# Calculated minimum direct gap and ionisation energy for films that contain sulfur

In this exercise we look at 6 films that contain sulfur. Their minimum direct gap and ionisation energy were calculated with r2SCAN+D4, using VASP 6.6.1, and are listed in the table. The crystal structures were relaxed beforehand with PBEsol, a different method from the one used for these values.

```
crystal           crystal structure   film  minimum direct gap (eV)  ionisation energy (eV)
NaBiSeS(11-20)                  R3m  6.1 Å                    0.907                   4.768
Zn3Hg2SeS4(010)                Imm2  5.9 Å                    1.413                   5.520
BaAg2S2(11-20)                P-3m1  8.6 Å                    1.520                   4.123
MgHg2SeS2(11-20)               P3m1  8.4 Å                    1.579                   5.975
InS(001)                       Pnnm  3.9 Å                    1.881                   5.737
MgZn2S3(100)                  I-4m2  5.8 Å                    3.055                   6.206
```

In most cases, a crystal with a larger minimum direct gap also has a higher ionisation energy. Against this tendency, BaAg2S2(11-20) has a larger minimum direct gap than NaBiSeS(11-20) (1.520 eV against 0.907 eV) and still a lower ionisation energy (4.123 eV against 4.768 eV). Grouping the crystals helps here: the 3 that contain selenium have a mean minimum direct gap of 1.300 eV, the rest a mean of 2.152 eV.